### Calculated effective hole mass, density and minimum direct gap of crystals of space group Cmc2_1

The following table gathers calculated effective hole mass, density and minimum direct gap for 9 crystals of space group Cmc2_1. The calculations were performed in VASP at the rev-vdW-DF2 level. Unlike the other columns, the mean atomic mass is fixed by the formula alone and was not calculated.

```json
[
  {"crystal": "ClF3", "hole mass (mₑ)": 3.70, "density (g/cm³)": 2.6, "minimum direct gap (eV)": 2.714, "mean atomic mass (u)": 23.1},
  {"crystal": "SiP", "hole mass (mₑ)": 0.71, "density (g/cm³)": 2.4, "minimum direct gap (eV)": 1.277, "mean atomic mass (u)": 29.5},
  {"crystal": "BrF3", "hole mass (mₑ)": 1.83, "density (g/cm³)": 3.6, "minimum direct gap (eV)": 2.205, "mean atomic mass (u)": 34.2},
  {"crystal": "HBr", "hole mass (mₑ)": 1.18, "density (g/cm³)": 3.1, "minimum direct gap (eV)": 4.431, "mean atomic mass (u)": 40.5},
  {"crystal": "IF3", "hole mass (mₑ)": 1.38, "density (g/cm³)": 4.4, "minimum direct gap (eV)": 1.786, "mean atomic mass (u)": 46.0},
  {"crystal": "ZnSnO2", "hole mass (mₑ)": 0.65, "density (g/cm³)": 6.5, "minimum direct gap (eV)": 1.331, "mean atomic mass (u)": 54.0},
  {"crystal": "GeSnO2", "hole mass (mₑ)": 1.01, "density (g/cm³)": 5.6, "minimum direct gap (eV)": 2.150, "mean atomic mass (u)": 55.8},
  {"crystal": "GaInS3", "hole mass (mₑ)": 0.77, "density (g/cm³)": 4.1, "minimum direct gap (eV)": 1.654, "mean atomic mass (u)": 56.1},
  {"crystal": "Ge4TeSe3", "hole mass (mₑ)": 0.34, "density (g/cm³)": 5.5, "minimum direct gap (eV)": 0.670, "mean atomic mass (u)": 81.9}
]
```

At 4.431 eV, the minimum direct gap of HBr is the largest in the table, whereas that of Ge4TeSe3, at 0.670 eV, is the smallest. There is a general tendency for the minimum direct gap to be larger in those crystals whose effective hole mass is larger. Compare BrF3 with HBr: the effective hole mass is larger for BrF3 (1.83 mₑ, against 1.18 mₑ), whereas the minimum direct gap is smaller (2.205 eV, against 4.431 eV). Down the group, the minimum direct gap decreases steadily: ClF3 2.714 eV, BrF3 2.205 eV, IF3 1.786 eV.